**Gold vacancies in crystals that contain gold: calculated defect formation energy, outward shift of the neighbours and maximum shift of a host atom**

Using VASP with r2SCAN, I calculated the defect formation energy, outward shift of the neighbours and maximum shift of a host atom of 12 gold vacancies in crystals that contain gold, as listed below.

```json
[
  {"crystal": "Sr2Au2AsP", "crystal structure": "P-6m2", "defect": "Au vacancy (next to 3 P), cell of 23 atoms", "defect formation energy (eV)": 0.9, "mean outward shift of neighbours (Å)": 0.020, "max. shift of a host atom (Å)": 0.09},
  {"crystal": "MgAu", "crystal structure": "CsCl type", "defect": "Au vacancy, cell of 31 atoms", "defect formation energy (eV)": -0.2, "mean outward shift of neighbours (Å)": -0.026, "max. shift of a host atom (Å)": 0.03},
  {"crystal": "ScAu3", "crystal structure": "P6_3/mmc", "defect": "Au vacancy, cell of 23 atoms", "defect formation energy (eV)": 1.0, "mean outward shift of neighbours (Å)": -0.043, "max. shift of a host atom (Å)": 0.08},
  {"crystal": "AgAu3", "crystal structure": "Cu3Au type", "defect": "Au vacancy, cell of 31 atoms", "defect formation energy (eV)": 0.5, "mean outward shift of neighbours (Å)": -0.050, "max. shift of a host atom (Å)": 0.07},
  {"crystal": "Au2Pb", "crystal structure": "cubic Laves", "defect": "Au vacancy, cell of 23 atoms", "defect formation energy (eV)": 0.6, "mean outward shift of neighbours (Å)": -0.051, "max. shift of a host atom (Å)": 0.09},
  {"crystal": "Nb3Au", "crystal structure": "Pm-3n", "defect": "Au vacancy, cell of 31 atoms", "defect formation energy (eV)": 3.6, "mean outward shift of neighbours (Å)": -0.072, "max. shift of a host atom (Å)": 0.08},
  {"crystal": "Au2Bi", "crystal structure": "cubic Laves", "defect": "Au vacancy, cell of 23 atoms", "defect formation energy (eV)": 0.6, "mean outward shift of neighbours (Å)": -0.081, "max. shift of a host atom (Å)": 0.22},
  {"crystal": "BaAu2", "crystal structure": "P6/mmm", "defect": "Au vacancy, cell of 35 atoms", "defect formation energy (eV)": -0.3, "mean outward shift of neighbours (Å)": -0.098, "max. shift of a host atom (Å)": 0.10},
  {"crystal": "YAuSn", "crystal structure": "half-Heusler", "defect": "Au vacancy, cell of 23 atoms", "defect formation energy (eV)": 1.8, "mean outward shift of neighbours (Å)": -0.115, "max. shift of a host atom (Å)": 0.24},
  {"crystal": "InAgAu3", "crystal structure": "P3m1", "defect": "Au vacancy (next to 2 Ag, 6 Au and 3 In), cell of 29 atoms", "defect formation energy (eV)": 0.7, "mean outward shift of neighbours (Å)": -0.158, "max. shift of a host atom (Å)": 0.37},
  {"crystal": "Ga2InAu2", "crystal structure": "P6_3/mmc", "defect": "Au vacancy, cell of 29 atoms", "defect formation energy (eV)": 1.4, "mean outward shift of neighbours (Å)": -0.171, "max. shift of a host atom (Å)": 0.32},
  {"crystal": "Ga2Au", "crystal structure": "antifluorite", "defect": "Au vacancy, cell of 23 atoms", "defect formation energy (eV)": 0.9, "mean outward shift of neighbours (Å)": -0.205, "max. shift of a host atom (Å)": 0.21}
]
```

There was a general tendency for a larger outward shift of the neighbours to go with a smaller maximum shift of a host atom. This did not hold for the Au vacancy in Sr2Au2AsP compared with the Au vacancy in AgAu3. With a larger outward shift of the neighbours of 0.020 Å against -0.050 Å, the Au vacancy in Sr2Au2AsP still had a larger maximum shift of a host atom, 0.09 Å against 0.07 Å. Another exception was the Au vacancy in YAuSn. Its outward shift of the neighbours of -0.115 Å was larger than the -0.205 Å of the Au vacancy in Ga2Au, but its maximum shift of a host atom, 0.24 Å, was larger than the 0.21 Å of the Au vacancy in Ga2Au. All defects were treated as neutral, with energies referenced to exchanging atoms with the pure elements.